**Table of distance to the site's neighbours, maximum gap near the Fermi level and change in volume per atom for point defects in crystals that contain boron**

Here we look at 7 point defects in crystals that contain boron. Their distance to the site's neighbours, maximum gap near the Fermi level and change in volume per atom were calculated with PBEsol in Quantum ESPRESSO and are given in the table.

| crystal | crystal structure | defect | mean distance to neighbours (Å) | max. gap near the Fermi level (eV) | change in volume (%) |
|---|---|---|---|---|---|
| BN | wurtzite | C-doped, −0.75% biaxial strain in the (0001) plane, cell of 36 atoms | 1.573 | 4.305 | 0.5 |
| AlB2N3 | P3m1 | 6.25% Si | 1.752 | 3.103 | 1.9 |
| AlBPN | P3m1 | Si-doped, cell of 36 atoms | 1.786 | 1.063 | 2.3 |
| NaCaBO3 | C2/c | 16.7% Cl | 1.941 | 1.942 | 21.8 |
| Al2GaB2N5 | Cm | 25% Mg | 2.000 | 2.885 | 1.6 |
| B4SbAs3 | Cm | 8.33% Si | 2.036 | 0.662 | -0.6 |
| BSb | zinc blende | Ga-doped, cell of 54 atoms | 2.477 | 0.589 | 1.9 |

C-doped BN has the largest maximum gap near the Fermi level here, 4.305 eV, while Ga-doped BSb has the smallest maximum gap near the Fermi level, 0.589 eV. On the whole, the distance to the site's neighbours goes down as the maximum gap near the Fermi level goes up: where the maximum gap near the Fermi level is larger, the distance to the site's neighbours tends to be smaller. The tendency does not hold everywhere. Compare Al2GaB2N5 with 25% Mg and Si-doped AlBPN: the maximum gap near the Fermi level is 2.885 eV for Al2GaB2N5 with 25% Mg and 1.063 eV for Si-doped AlBPN, while the distance to the site's neighbours is 2.000 Å for Al2GaB2N5 with 25% Mg and 1.786 Å for Si-doped AlBPN, so the distance to the site's neighbours of Al2GaB2N5 with 25% Mg is larger.